For 12 crystals that contain antimony, the density of states near the Fermi level, mean nearest-neighbour distance and formation energy were calculated with r2SCAN using GPAW. The values are given below. The mean atomic mass in the table is not a result of the calculations but follows directly from the formula.

| crystal | structure | mean atomic mass (u) | DOS within 0.2 eV of the Fermi level (states/eV per atom) | mean nearest-neighbour distance (Å) | formation energy (eV/atom) |
|---|---|---|---|---|---|
| Y2SbTe2S | P-3m1 | 97.81 | 0.54 | 2.982 | -1.19 |
| LiMgPdSb | F-43m | 64.86 | 0.10 | 2.821 | -0.61 |
| Li2AuSb | F-43m | 83.15 | 0.05 | 2.845 | -0.58 |
| Li2AgSb | Heusler | 60.88 | 0.26 | 2.843 | -0.43 |
| TiSb | rock salt | 84.81 | 1.03 | 2.791 | -0.39 |
| Ti6GaSb | P-6m2 | 59.84 | 0.94 | 2.869 | -0.37 |
| PtSb | rock salt | 158.42 | 0.45 | 2.751 | -0.32 |
| Li2CuSb | Heusler | 49.80 | 0.30 | 2.739 | -0.30 |
| NaHgSb | P4/nmm | 115.11 | 0.20 | 3.058 | -0.28 |
| In3Ag3SnSb | Pm | 113.57 | 0.36 | 2.826 | 0.05 |
| SbAs2Te2S | P-3m1 | 93.14 | 0.46 | 2.869 | 0.20 |
| InBSb2 | P3m1 | 92.29 | 0.19 | 2.436 | 0.36 |

The largest mean nearest-neighbour distance in the table is found for NaHgSb (3.058 Å), and the smallest mean nearest-neighbour distance for InBSb2 (2.436 Å). No clear relation between mean nearest-neighbour distance and formation energy is seen in this table. A pair with nearly identical mean nearest-neighbour distance is Li2AuSb and SbAs2Te2S, at 2.845 Å and 2.869 Å. Their values of formation energy, -0.58 eV/atom and 0.20 eV/atom, are quite different.